## Progress table: maximum shift of a host atom, maximum atomic spin moment and defect formation energy of gallium vacancies

In this round I calculated maximum shift of a host atom, maximum atomic spin moment and defect formation energy for 9 gallium vacancies using the unnamed code with PBE, and I list the values here.

| crystal | crystal structure | defect | max. shift of a host atom (Å) | max. spin moment of an atom (μB) | defect formation energy (eV) |
|---|---|---|---|---|---|
| GaSe | – | Ga vacancy, sheet, cell of 63 atoms | 1.3 | 0.126 | 2.6 |
| AlGaO3 | R32 | Ga vacancy, cell of 39 atoms | 0.4 | 0.417 | 8.4 |
| GaInN2 | Cm | Ga vacancy (site 2 of 3), cell of 35 atoms | 0.3 | 0.498 | 6.8 |
| Sc3AlGa2N6 | Cm | Ga vacancy (site 1 of 2), cell of 35 atoms | 0.3 | 0.494 | 6.9 |
| YGa2N3 | P3m1 | Ga vacancy (site 1 of 2), cell of 23 atoms | 0.3 | 0.585 | 6.4 |
| Al2GaInO6 | R3 | Ga vacancy, cell of 39 atoms | 0.3 | 0.364 | 8.6 |
| MgGa2O4 | Imma | Ga vacancy (4-fold site), cell of 27 atoms | 0.2 | 0.543 | 9.3 |
| AlGa3O6 | Cm | Ga vacancy (site 2 of 3), cell of 39 atoms | 0.2 | 0.647 | 8.9 |
| Sc3GaO6 | R-3 | Ga vacancy, cell of 39 atoms | 0.2 | 0.315 | 9.2 |

As far as I can see, the defect formation energy tends to run against the maximum shift of a host atom: where the maximum shift of a host atom is larger, the defect formation energy is usually lower. The trend does not hold for the Ga vacancy in AlGaO3 and the Ga vacancy in YGa2N3. Although the maximum shift of a host atom of the Ga vacancy in AlGaO3 is larger (0.4 Å compared with 0.3 Å), its defect formation energy of 8.4 eV is higher than the 6.4 eV of the Ga vacancy in YGa2N3. The mean defect formation energy differs between the two groups, at 8.9 eV for the 5 crystals that contain oxygen and 5.7 eV for all others.